**Lattice parameter a, lattice parameter b and effective electron mass of crystals of space group P1 that contain oxygen: calculated values**

Calculations with PBEsol in SIESTA 5.4.2 provided the lattice parameter a, lattice parameter b and effective electron mass of the 11 crystals of space group P1 that contain oxygen collected in the following table.

```
crystal      a (Å)   b (Å)  electron mass (mₑ)
MgZnSn6O8    5.949  6.0042                0.48
Li2SnS2O     5.881  6.4345                0.39
Mg3ZnCd2O6   5.832  5.8375                0.23
MgZn3Cd2O6   5.781  5.7990                0.13
Mg2WMoH4O10  5.651  5.7944                4.13
Mg2Zn5CdO8   5.249  6.6124                0.19
Ta2SbAsO8    5.174  5.5255                1.97
Y2TaNbO8     5.151  5.1842                1.36
SiGe3N4O2    5.052  5.4211                0.42
LuScSiGeO7   4.799  5.4385                0.51
SiGeSnO6     4.790  5.0504                0.44
```

Crystals with a larger lattice parameter a generally have a larger lattice parameter b as well, although the relation is not strict. A counterexample is provided by Mg3ZnCd2O6 and Mg2Zn5CdO8. With a lattice parameter a of 5.832 Å, Mg3ZnCd2O6 exceeds the 5.249 Å of Mg2Zn5CdO8 in this respect, yet its lattice parameter b is smaller: 5.8375 Å, as opposed to 6.6124 Å for Mg2Zn5CdO8. A further exception is found for Y2TaNbO8 and LuScSiGeO7: Y2TaNbO8 has the larger lattice parameter a of the two (5.151 Å against 4.799 Å), yet its lattice parameter b of 5.1842 Å is smaller than that of LuScSiGeO7 (5.4385 Å). Taken as a group, the 3 crystals that contain germanium reach a mean lattice parameter a of 4.880 Å. The mean for the rest of the table is 5.583 Å.